## Calculated values of maximum atomic spin moment, density of states near the Fermi level and mean nearest-neighbour distance for films that contain copper

For 12 films that contain copper I calculated the maximum atomic spin moment, density of states near the Fermi level and mean nearest-neighbour distance with PBEsol, running the calculations in the unnamed plane-wave code. The results are in the table that follows.

```
crystal	crystal structure	film	max. spin moment of an atom (μB)	DOS within 0.2 eV of the Fermi level (states/eV per atom)	mean nearest-neighbour distance (Å)
TiAl2Cu3(100)	–	11 Å, Ti at the surface	0.9	0.528	2.55
CoCu3Ag(100)	–	7 Å, Ag at the surface	1.6	0.855	2.46
Al2CoCu(110)	–	10 Å, Al at the surface	0.5	0.487	2.44
Al2Co3Cu3(10-10)	R-3m	3.5 Å	1.4	0.764	2.32
AlCoCu3(100)	–	7 Å, Al at the surface	1.2	0.571	2.46
CuWO4(001)	P2/c	7.5 Å	0.6	0.189	1.82
AlInCo4Cu2(001)	–	8 Å, In at the surface	1.5	0.982	2.43
Co2CuAg(010)	Cm	5.2 Å	1.8	1.015	2.36
Mg3CuO4(110)	–	12 Å, Cu at the surface	0.3	0.369	2.05
CoCu3(11-20)	R-3m	5.0 Å	1.8	0.721	2.39
FeCoCu(010)	–	8 Å, Cu at the surface	2.5	0.816	2.38
CoCuAg(11-20)	P3m1	6.6 Å	1.8	0.868	2.44
```

- Crystals with a higher density of states near the Fermi level mostly have a larger maximum atomic spin moment as well.
- AlInCo4Cu2(001) and CoCu3(11-20) go against this: with 0.982 states/eV per atom against 0.721 states/eV per atom, AlInCo4Cu2(001) has the higher density of states near the Fermi level, while its maximum atomic spin moment (1.5 μB) is smaller than that of CoCu3(11-20) (1.8 μB).
- Averaged over the 9 crystals that contain cobalt, the maximum atomic spin moment is 1.6 μB, compared with 0.6 μB for the remaining crystals.
- I find the largest maximum atomic spin moment for FeCoCu(010), 2.5 μB, and the smallest for Mg3CuO4(110), 0.3 μB.